I run HSE06 calculations in VASP 6.6.1 for 7 crystals that contain zinc, and the table shows the resulting minimum direct gaps. The structures come from an earlier relaxation with r2SCAN+rVV10, not with the method used here. No calculation goes into the mean atomic mass. The formula fixes it.

```
crystal     structure  mean atomic mass (u)  minimum direct gap (eV)
ZnPbO2           P4mm                 76.14                    2.068
ZnSn4S5        I4/mmm                 70.05                    1.148
ZnSn3O4          Amm2                 60.69                    2.774
ZnCdSnO3         P4mm                 57.42                    1.391
ZnWO4          I4_1/a                 52.20                    3.597
Mg2ZnGe3O6         Pm                 35.66                    2.621
ZnSeO4         I4_1/a                 34.72                    4.528
```

The minimum direct gap ranges from 1.148 eV for ZnSn4S5 up to 4.528 eV for ZnSeO4. I see a tendency for the mean atomic mass to be lower in crystals whose minimum direct gap is larger. Against this tendency, ZnPbO2 has a larger minimum direct gap than ZnSn4S5 (2.068 eV against 1.148 eV) and yet a higher mean atomic mass (76.14 u against 70.05 u).